Calculated band gap and ionisation energy for films that contain oxygen

What follows is a table of 12 films that contain oxygen, each given with its band gap and ionisation energy. None of these figures was measured: they come from calculations with WC, carried out in GPAW 26.7.0. Relaxation of the crystal structures preceded these calculations and was carried out with PBE.

| crystal | crystal structure | film | band gap (eV) | ionisation energy (eV) |
|---|---|---|---|---|
| Ta2O5(010) | Cmmm | 19.7 Å | 0.914 | 5.67 |
| TiO2(100) | rutile | 11.6 Å | 1.913 | 7.64 |
| Pb2O3(010) | P2_1/c | 11.5 Å | 0.872 | 5.11 |
| Mg3Si3Se2O7(001) | – | 7 Å, Se at the surface | 0.974 | 4.93 |
| MgZnO2(11-20) | R3m | 8.2 Å | 1.854 | 5.61 |
| GeO2(010) | Pbcn | 13.5 Å | 1.120 | 7.62 |
| LiTaO3(11-20) | R3c | 10.4 Å | 3.399 | 6.67 |
| SiO2(001) | P4_12_12 | 7.1 Å | 3.917 | 7.87 |
| Ge2N2O(010) | Cmc2_1 | 5.8 Å | 1.589 | 6.34 |
| MgTi2O5(001) | Cmcm | 15.2 Å | 2.004 | 6.17 |
| PbSb2O6(11-20) | P-31m | 10.8 Å | 2.180 | 7.03 |
| TaNO(010) | P2_1/c | 7.6 Å | 0.763 | 3.30 |

As a rule, though not without exceptions, the ionisation energy rises with the band gap. The tendency does not hold everywhere. For MgTi2O5(001), the band gap is 2.004 eV, above the 1.120 eV of GeO2(010), but the ionisation energy of MgTi2O5(001), 6.17 eV, is lower than that of GeO2(010), 7.62 eV. The spread in band gap is bounded by TaNO(010), at 0.763 eV, and SiO2(001), at 3.917 eV.